### Comparing formation energy, density and mean nearest-neighbour distance in crystals that contain zinc

Using VASP with rev-vdW-DF2, the formation energy, density and mean nearest-neighbour distance were calculated for 12 crystals that contain zinc. The table below shows what came out. The mean atomic mass is given for reference. It follows from the formula and is not something the calculations produce.

| crystal | structure | formation energy (eV/atom) | density (g/cm³) | mean nearest-neighbour distance (Å) | mean atomic mass (u) |
|---|---|---|---|---|---|
| ZnPb4Se4S | I4mm | -0.51 | 7.59 | 2.7715 | 124.21 |
| ZnCd2SnO5 | P3m1 | -1.17 | 6.92 | 2.1313 | 54.32 |
| HfZnGa2O6 | P-6m2 | -2.04 | 6.75 | 1.9846 | 47.93 |
| ZnHgSe2 | R3m | -0.38 | 6.66 | 2.5258 | 105.98 |
| ZnSnO3 | R3m | -1.55 | 6.37 | 2.0497 | 46.42 |
| Zn4SnTe4Se | P4mm | -0.02 | 6.03 | 2.7938 | 96.96 |
| HgZnTe2 | Pmn2_1 | -0.10 | 5.98 | 2.6501 | 130.29 |
| Zn2PbTe3 | P3m1 | -0.29 | 5.88 | 2.7366 | 120.13 |
| TiZn2GeO6 | R3 | -2.13 | 5.74 | 1.9115 | 34.73 |
| ZnCu2SnO4 | I4mm | -0.91 | 5.35 | 1.9984 | 46.90 |
| ZnGe2O3 | P4/nmm | -1.17 | 4.83 | 2.0655 | 43.11 |
| ZnSiF6 | P4/mmm | -2.62 | 2.94 | 1.7656 | 25.93 |

- The mean nearest-neighbour distance spans a range from 1.7656 Å for ZnSiF6 up to 2.7938 Å for Zn4SnTe4Se. These are the smallest and largest values in the table.
- There is a tendency in the table: where the formation energy is higher, the mean nearest-neighbour distance is usually larger as well. It is a tendency, not a strict law, so some crystals may not follow it.
- One exception is given by HgZnTe2 and ZnPb4Se4S, with values of formation energy of -0.10 eV/atom and -0.51 eV/atom and values of mean nearest-neighbour distance of 2.6501 Å and 2.7715 Å. Here the crystal with the higher formation energy, HgZnTe2, has the smaller mean nearest-neighbour distance.